For this exercise, the effective electron mass and band gap of 6 crystals that contain lead were calculated with PBE, using GPAW, and collected in the table below. All crystal structures had been relaxed beforehand with PBEsol. We obtained the mean atomic mass from the formula of each crystal, not from the calculations. Band gaps calculated with PBE are usually smaller than measured ones.

| crystal | electron mass (mₑ) | band gap (eV) | mean atomic mass (u) |
|---|---|---|---|
| MgPbSe2 (R-3m) | 0.25 | 0.71 | 97.4 |
| CdPbSe2 (P3m1) | 0.35 | 0.93 | 119.4 |
| Cs2CdPbCl6 (P4/mmm) | 0.38 | 1.10 | 79.8 |
| Pb4TeSe2S (P3m1) | 0.57 | 0.93 | 143.3 |
| VPb2BiO6 (Amm2) | 0.75 | 1.22 | 77.0 |
| PbF2 (Pnma) | 0.87 | 4.24 | 81.7 |

On the whole, the effective electron mass was larger where the band gap was larger. For Cs2CdPbCl6 compared with Pb4TeSe2S, the tendency was reversed. The band gap was 1.10 eV against 0.93 eV, while the effective electron mass was 0.38 mₑ against 0.57 mₑ, so Cs2CdPbCl6 had the larger band gap and still the smaller effective electron mass.